The table below lists the Poisson's ratio, lattice parameter c and minimum direct gap of 7 crystals of space group R-3, all calculated with PBE in Quantum ESPRESSO.

```
crystal,Poisson's ratio,c (Å),minimum direct gap (eV)
AlGaF6,0.0331,12.951,5.76
BePdF6,0.2045,12.752,1.48
Li2TaNbO6,0.2186,13.851,2.98
Li2TaSbO6,0.2198,13.775,3.32
Li2WGeO6,0.2243,13.231,3.09
MgGeO3,0.2628,13.932,3.82
CaPdBr6,0.3056,18.536,0.76
```

As a general trend, a crystal with a larger lattice parameter c tends to have a higher Poisson's ratio too. The trend does not hold for Li2TaNbO6 and Li2WGeO6. Although the lattice parameter c of Li2TaNbO6 is larger (13.851 Å against 13.231 Å), its Poisson's ratio of 0.2186 is lower than the 0.2243 of Li2WGeO6.

The crystals AlGaF6 and BePdF6 have nearly the same lattice parameter c (12.951 Å and 12.752 Å) but clearly different Poisson's ratios (0.0331 and 0.2045). Of the crystals listed, CaPdBr6 has the highest Poisson's ratio (0.3056) and AlGaF6 the lowest (0.0331).